## Calculated densities of states near the Fermi level of crystals of space group R-3m

This table holds calculated densities of states near the Fermi level for 16 crystals of space group R-3m. The calculations were done in VASP 6.6.1 at the SCAN level. The crystal structures had been relaxed with PBE before these calculations. Mind that the mean atomic mass is not calculated here. It is fixed by the chemical formula.

| crystal | mean atomic mass (u) | DOS within 0.2 eV of the Fermi level (states/eV per atom) |
|---|---|---|
| FePd | 81.13 | 0.87 |
| TiAl2Rh | 51.19 | 0.94 |
| Ti4MoC5 | 34.75 | 0.22 |
| NbMo | 94.43 | 0.84 |
| NbWC2 | 75.19 | 0.42 |
| NbSiO4 | 30.83 | 0.34 |
| In2TeS | 97.32 | 0.50 |
| Co2SO | 41.48 | 0.33 |
| Al4CoRh | 44.96 | 0.47 |
| Li4InAuSn2 | 72.12 | 0.29 |
| TiW4 | 156.65 | 0.44 |
| NiRuGe4 | 75.05 | 0.48 |
| SrAg4Bi2 | 133.87 | 0.14 |
| Li4InAgSn2 | 60.98 | 0.31 |
| Zr2Hf3N5 | 78.80 | 0.32 |
| Ca2Hg3Ge | 125.76 | 0.41 |

Knowing the density of states near the Fermi level of a crystal in this table tells little about its mean atomic mass. No crystal in the table exceeds the density of states near the Fermi level of TiAl2Rh, which is 0.94 states/eV per atom, and none falls below that of SrAg4Bi2, which is 0.14 states/eV per atom.